### Computed maximum atomic spin moment and maximum gap near the Fermi level of bismuth-doped crystals

Calculated maximum atomic spin moment and maximum gap near the Fermi level are given here for 19 bismuth-doped crystals. The method is HSE06, and the program is VASP. Before these calculations, all structures were relaxed with r2SCAN.

```
crystal      crystal structure                             defect  max. spin moment of an atom (μB)  max. gap near the Fermi level (eV)
Ag2SO3                  P2_1/c         Bi-doped, cell of 48 atoms                              0.19                               2.665
Sn2O3                        –  Bi-doped, sheet, cell of 30 atoms                              0.23                               2.562
La2MgGeO6                  R-3         Bi-doped, cell of 70 atoms                              0.24                               2.508
SnSiO4                  C222_1         Bi-doped, cell of 24 atoms                              0.28                               2.076
Mg2GeO4                 spinel         Bi-doped, cell of 56 atoms                              0.17                               1.919
BeS                zinc blende         Bi-doped, cell of 54 atoms                              0.34                               1.887
MgRhF6                     R-3         Bi-doped, cell of 32 atoms                              0.79                               1.851
GeS2                      Fdd2         Bi-doped, cell of 36 atoms                              0.23                               1.827
ZnS                   wurtzite         Bi-doped, cell of 36 atoms                              0.32                               1.761
YHSe                     P-6m2         Bi-doped, cell of 24 atoms                              0.34                               1.710
TiZnO3                     R3c         Bi-doped, cell of 40 atoms                              0.20                               1.663
Cd2SiGeO6                   R3         Bi-doped, cell of 40 atoms                              0.18                               1.266
BeCd3S4                  P-43m         Bi-doped, cell of 32 atoms                              0.31                               0.908
PtN2                      Pa-3         Bi-doped, cell of 24 atoms                              0.10                               0.831
MgZnCd2Te4                Amm2         Bi-doped, cell of 32 atoms                              0.26                               0.805
Mg2InCuS4                I-42m         Bi-doped, cell of 32 atoms                              0.33                               0.657
CdCuAgSiTe4                I-4         Bi-doped, cell of 40 atoms                              0.14                               0.650
Cu2O                     Pn-3m         Bi-doped, cell of 24 atoms                              0.53                               0.365
Ca3SnO                   Pm-3m         Bi-doped, cell of 40 atoms                              0.01                               0.225
```

No clear link between the maximum gap near the Fermi level and the maximum atomic spin moment appears in these data. The crystals Bi-doped BeS and Bi-doped MgRhF6 have nearly the same maximum gap near the Fermi level, 1.887 eV and 1.851 eV. Their maximum atomic spin moment differs clearly, with 0.34 μB for Bi-doped BeS and 0.79 μB for Bi-doped MgRhF6. The maximum gap near the Fermi level is largest for Bi-doped Ag2SO3 (2.665 eV). It is smallest for Bi-doped Ca3SnO (0.225 eV).